# A table of formation energy, density and volume per atom for crystals of four elements

Here we present formation energy, density and volume per atom for 11 crystals of four elements, all calculated with MACE-MPA-0 in MACE 0.3.16.

```
crystal      structure  formation energy (eV/atom)  density (g/cm³)  volume per atom (Å³)
Ga3In2As3N2       Imm2                      -0.094            5.699                  20.2
Sc2GaIn2Sb5       Imm2                      -0.185            4.762                  34.8
SrCaZn5Ni5        Cmm2                      -0.234            6.471                  16.0
ZrHf3Si2C2          Pm                      -0.373           10.239                  14.3
Ta2Cu2P3Cl3       Amm2                      -0.450            6.261                  18.3
TiPtP2Cl2         P2/m                      -0.468            5.145                  20.2
RbInPdO3          Imm2                      -0.950            6.583                  14.9
ZrHfIrP             Pm                      -1.095           11.542                  17.7
KTa2AgO6        P4/mmm                      -2.480            7.744                  13.0
Sr2HfPbO6        Fm-3m                      -2.646            7.338                  14.9
ZrHf2SiO8          R3m                      -3.132            8.127                  10.3
```

As a general tendency, the density is lower in crystals whose volume per atom is larger. Compare ZrHfIrP and KTa2AgO6: the volume per atom is larger for ZrHfIrP (17.7 Å³ against 13.0 Å³), while the density of ZrHfIrP is higher (11.542 g/cm³ against 7.744 g/cm³).

Although ZrHfIrP has the larger volume per atom, it is the denser of the two because its atoms are heavier on average, at 123 u against 60 u for KTa2AgO6. Sc2GaIn2Sb5 shows the largest volume per atom in the table, at 34.8 Å³, while ZrHf2SiO8 shows the smallest, at 10.3 Å³. The 3 crystals that contain indium have a mean volume per atom of 23.3 Å³, compared with 15.6 Å³ for the rest.